### Table of surface energy and mean nearest-neighbour distance for films with (010) faces that contain nitrogen

This table covers 11 films with (010) faces that contain nitrogen. The surface energy and mean nearest-neighbour distance shown for each were calculated with PET-OMat-S, with UPET as the code.

| crystal | crystal structure | film | surface energy (J/m²) | mean nearest-neighbour distance (Å) |
|---|---|---|---|---|
| Si2N2O(010) | Cmc2_1 | 11.0 Å | 2.1 | 1.66 |
| GaFe2N3(010) | Imm2 | 4.7 Å | 1.4 | 1.77 |
| InAlN2(010) | Cm | 8.3 Å | 1.5 | 1.93 |
| TaCrN2(010) | Cm | 4.1 Å | 1.3 | 1.99 |
| Ti3MoCN(010) | Imm2 | 8.4 Å | 1.8 | 2.03 |
| Ti5CN4(010) | Immm | 4.3 Å | 1.3 | 2.06 |
| Sr2CN2Cl2(010) | C2/m | 4.2 Å | 0.4 | 2.06 |
| HfTi2CN2(010) | Imm2 | 8.7 Å | 1.2 | 2.11 |
| ZrHfN2(010) | Pmmn | 4.5 Å | 1.2 | 2.19 |
| Y2Sc3N5(010) | Immm | 7.0 Å | 1.0 | 2.27 |
| In5AsP3N(010) | Imm2 | 6.1 Å | 0.6 | 2.46 |

Crystals with a larger mean nearest-neighbour distance tend to have a lower surface energy, though not in every case. For ZrHfN2(010) against Sr2CN2Cl2(010) it works the other way: the larger mean nearest-neighbour distance belongs to ZrHfN2(010) (2.19 Å against 2.06 Å), but the surface energy of ZrHfN2(010) is higher (1.2 J/m² against 0.4 J/m²).

Looking at the surface energy, Si2N2O(010) comes out on top with 2.1 J/m², and Sr2CN2Cl2(010) comes last with 0.4 J/m². With mean nearest-neighbour distances of 2.03 Å and 2.06 Å, Ti3MoCN(010) and Sr2CN2Cl2(010) are almost level, but the surface energy separates them clearly: 1.8 J/m² against 0.4 J/m².